Below are the net spin moment per atom, mean nearest-neighbour distance and formation energy of 14 crystals of space group Imma. They were calculated, not measured. The method was PBE, and the program was the unnamed code. The mean atomic mass is not a result of the calculations. It follows from the formula.

| crystal | mean atomic mass (u) | net moment per atom (μB) | mean nearest-neighbour distance (Å) | formation energy (eV/atom) |
|---|---|---|---|---|
| ReSnS4 | 72 | 0.056 | 2.42 | −0.313 |
| VCrSe4 | 70 | 0.536 | 2.50 | −0.528 |
| VSnS4 | 50 | 0.164 | 2.42 | −0.543 |
| Co2PtO4 | 54 | 0.815 | 2.00 | −0.588 |
| CrAlCdS4 | 46 | 0.429 | 2.44 | −0.850 |
| Co2RuO4 | 40 | 0.381 | 1.95 | −0.859 |
| ZnCrAlS4 | 39 | 0.429 | 2.37 | −0.908 |
| Co2SnO4 | 43 | 0.857 | 2.03 | −1.017 |
| ZnCoNiO4 | 35 | 0.143 | 1.92 | −1.093 |
| ZnFeNiO4 | 35 | 0.000 | 1.92 | −1.164 |
| MnZnNiO4 | 35 | 0.143 | 1.94 | −1.374 |
| TaCo2O4 | 52 | 0.715 | 1.99 | −1.513 |
| SrRuO3 | 47 | 0.381 | 2.10 | −1.783 |
| TiZnNiO4 | 34 | 0.286 | 1.98 | −1.897 |

The table shows a tendency. A higher formation energy usually comes with a higher mean atomic mass. Co2RuO4 does not fit this pattern when set beside TaCo2O4. Its formation energy is higher, −0.859 eV/atom against −1.513 eV/atom. Its mean atomic mass is lower, 40 u against 52 u.